Shear modulus and band gap across crystals that contain strontium

The values in this table are shear modulus and band gap for 7 crystals that contain strontium, calculated in VASP at the PBEsol level.

\begin{tabular}{lrrr}
\hline
crystal & structure & shear modulus (GPa) & band gap (eV) \\
\hline
BaSrBiCl & P4/mmm & 16 & 0.00 \\
SrMg2AlIn & I4mm & 12 & 0.00 \\
BaSrSbCl & P4/mmm & 17 & 0.00 \\
SrLa3 & Cu3Au type & 14 & 0.00 \\
Sr3Ga3Si2GeH3 & R3 & 44 & 0.30 \\
SrCaTi2O6 & P4/mmm & 112 & 1.83 \\
SrHBr & P4/nmm & 23 & 3.45 \\
\hline
\end{tabular}

The band gap and the shear modulus broadly move together here. A larger band gap usually means a higher shear modulus, though not in every case. The trend does not hold everywhere. SrHBr has a larger band gap than Sr3Ga3Si2GeH3 (3.45 eV vs. 0.30 eV), and still its shear modulus (23 GPa) is lower than that of Sr3Ga3Si2GeH3 (44 GPa). Of all the entries, SrCaTi2O6 comes out with the highest shear modulus (112 GPa) and SrMg2AlIn with the lowest (12 GPa).